## Crystals of space group P3m1 that contain sulfur: longitudinal speed of sound and elastic constant C11

What follows is a table of 8 crystals of space group P3m1 that contain sulfur. For each, the longitudinal speed of sound and elastic constant C11 come from calculations with PBE, carried out in CP2K 2026.2.

| crystal | longitudinal speed of sound (km/s) | C11 (GPa) |
|---|---|---|
| CdHg2S3 | 3.39 | 78.3 |
| CdHgSeS | 3.28 | 67.5 |
| Hg4TeSeS2 | 2.84 | 59.0 |
| ZnCd2S3 | 4.33 | 87.3 |
| Cd2SeS | 3.74 | 71.0 |
| Cd4TeSeS2 | 3.55 | 64.0 |
| Hg2SeS | 2.97 | 65.8 |
| Zn2SeS | 4.71 | 103.2 |

The longitudinal speed of sound ranges from 2.84 km/s for Hg4TeSeS2 up to 4.71 km/s for Zn2SeS. The longitudinal speed of sound and the elastic constant C11 are broadly linked, in that crystals with a higher longitudinal speed of sound mostly show a higher elastic constant C11. One exception is Cd4TeSeS2. Its longitudinal speed of sound of 3.55 km/s is higher than the 3.28 km/s of CdHgSeS, but its elastic constant C11, at 64.0 GPa, is lower than that of CdHgSeS, at 67.5 GPa. In the series Zn2SeS 4.71 km/s, Cd2SeS 3.74 km/s, Hg2SeS 2.97 km/s, only one element changes, moving down a group of the periodic table, and the longitudinal speed of sound falls at every step. If we separate the 4 crystals that contain mercury from the rest, the mean longitudinal speed of sound comes to 3.12 km/s for that group and 4.08 km/s for the others.